## Crystals of space group Pm that contain nitrogen compared by band gap, mean nearest-neighbour distance and density

The table below lists the band gap, mean nearest-neighbour distance and density of 15 crystals of space group Pm that contain nitrogen, calculated with r2SCAN in VASP.

\begin{tabular}{lrrr}
\hline
crystal & band gap (eV) & mean nearest-neighbour distance (Å) & density (g/cm³) \\
\hline
Si3CN4 & 1.31 & 1.6351 & 2.98 \\
Si3C3N8 & 2.49 & 1.5469 & 3.31 \\
GaAlN2 & 3.42 & 1.9022 & 4.75 \\
Sc2ZnSnN4 & 1.20 & 2.0564 & 4.89 \\
Ga6As4PN & 0.00 & 2.2713 & 5.24 \\
YScAlInN4 & 1.82 & 2.0970 & 5.59 \\
In6As4PN & 0.00 & 2.4703 & 5.62 \\
YScGaN3 & 1.41 & 2.1673 & 5.62 \\
ScIn3N4 & 1.04 & 2.1344 & 6.03 \\
YSc4In3N8 & 1.37 & 2.2788 & 6.10 \\
AlGa4In3N8 & 1.15 & 1.9665 & 6.18 \\
ZnIn2SnN4 & 0.00 & 2.0725 & 6.66 \\
TaNb3P2N2 & 0.00 & 2.1997 & 8.43 \\
Zr2HfMoC2N2 & 0.00 & 2.2449 & 8.55 \\
HfTiMo2N2 & 0.00 & 2.1141 & 9.70 \\
\hline
\end{tabular}

At the top of the density range sits HfTiMo2N2 with 9.70 g/cm³. At the bottom is Si3CN4 with 2.98 g/cm³. Band gap and density tend to move in opposite directions here, with some exceptions. Compare YSc4In3N8 with Ga6As4PN. The band gap of YSc4In3N8 is larger (1.37 eV against 0.00 eV), yet its density (6.10 g/cm³) is higher than that of Ga6As4PN (5.24 g/cm³). Not all of these crystals are known to be makeable. Calculations of this kind do not settle the question, and some exist only on paper.